Calculations with PBEsol in the unnamed code gave the minimum optical phonon frequency and band gap of 14 crystals of space group Imm2, which are collected in this table.

```
crystal     min. optical phonon at Γ (cm⁻¹)  band gap (eV)
Zn2CdWO6                               −121           1.36
LuYGa2O6                                −89           3.72
Cd2HgS3                                  33           0.45
Zn4CdSe4S                                44           1.06
Al2Ga3Sb5                                47           0.53
Zn2CdSe3                                 49           0.87
In3AsP2                                  56           0.22
Al5SbAs2P2                               58           0.86
HfAu7Pt                                  64           0.00
ZrTiVN3                                 106           0.00
ZrHf2CN2                                136           0.00
Nb2AsP                                  160           0.00
WMo3C4                                  198           0.00
VMoN2                                   273           0.00
```

In most cases, a larger band gap went with a lower minimum optical phonon frequency. One counterexample was Zn2CdSe3, whose band gap of 0.87 eV was larger than that of Cd2HgS3, at 0.45 eV. Its minimum optical phonon frequency, 49 cm⁻¹, was nevertheless higher than the 33 cm⁻¹ found for Cd2HgS3.

A negative frequency in the following table was the record of an imaginary phonon mode. Such a mode showed that the structure could not remain stable in the form that was computed. Calculations of this kind did not show whether all of these crystals can be made, and some of them exist only on paper.